**Crystals of four elements and their density and volume per atom**

For 12 crystals of four elements we calculated the density and volume per atom with PBEsol in Quantum ESPRESSO 7.5, and the table collects those values. The mean atomic mass is set by the formula alone, and the calculations don't enter into it.

| crystal | structure | density (g/cm³) | volume per atom (Å³) | mean atomic mass (u) |
|---|---|---|---|---|
| SrPbAsI | Pmm2 | 4.616 | 44.7 | 124 |
| Zn2HgTe2Se | I-4m2 | 6.563 | 28.1 | 111 |
| Mg2Zn3TeS4 | R3m | 3.750 | 22.2 | 50 |
| Ba2ZnHgO4 | P4/mmm | 6.902 | 18.2 | 76 |
| CsKAg2F6 | I422 | 5.013 | 16.6 | 50 |
| Al2Ga2SbN3 | Pm | 5.068 | 14.6 | 45 |
| ZrHfNi4Si4 | Cmmm | 7.690 | 13.3 | 62 |
| Sc3Al2InN6 | P3m1 | 4.084 | 13.1 | 32 |
| TiWSi2C4 | P3m1 | 6.029 | 11.6 | 42 |
| MgZnCu2O4 | P3m1 | 5.082 | 11.5 | 35 |
| ZrTiCN | R3m | 6.260 | 10.9 | 41 |
| TiNbMoN3 | P3m1 | 7.826 | 9.9 | 46 |

There's a tendency here. Where the mean atomic mass is higher, the volume per atom is usually larger as well. Against the trend, TiNbMoN3 has a higher mean atomic mass than Sc3Al2InN6, 46 u against 32 u, and a volume per atom that is smaller, 9.9 Å³ against 13.1 Å³. The 3 crystals that contain titanium have a mean volume per atom of 10.8 Å³, and the rest have one of 20.3 Å³. For volume per atom, the two ends are SrPbAsI at 44.7 Å³ and TiNbMoN3 at 9.9 Å³.